For 9 crystals of space group Pca2_1, the lattice parameter b, lattice parameter c and mean nearest-neighbour distance given here were calculated with r2SCAN, using the unnamed code.

\begin{tabular}{lrrr}
\hline
crystal & b (Å) & c (Å) & mean nearest-neighbour distance (Å) \\
\hline
HfSe2 & 6.3685 & 6.4671 & 2.644 \\
ZrS2 & 6.1069 & 6.1810 & 2.540 \\
TiS2 & 5.8633 & 5.8781 & 2.369 \\
NiAsP & 5.5979 & 5.5961 & 2.282 \\
ZrO2 & 5.0725 & 5.0979 & 2.068 \\
HfO2 & 5.0304 & 5.0597 & 2.060 \\
ZnSnN2 & 6.7926 & 5.4908 & 2.026 \\
ZnAlNO & 6.3106 & 5.0974 & 1.868 \\
LiSiNO & 6.3479 & 4.7467 & 1.712 \\
\hline
\end{tabular}

At 2.644 Å, the mean nearest-neighbour distance of HfSe2 is the largest listed here. The smallest value, 1.712 Å, is that of LiSiNO. In general, the lattice parameter c tends to be larger where the mean nearest-neighbour distance is larger, though not in every case. For ZrO2 (mean nearest-neighbour distance 2.068 Å, lattice parameter c 5.0979 Å) and ZnSnN2 (mean nearest-neighbour distance 2.026 Å, lattice parameter c 5.4908 Å), the tendency fails: the larger mean nearest-neighbour distance belongs to ZrO2, yet its lattice parameter c is smaller.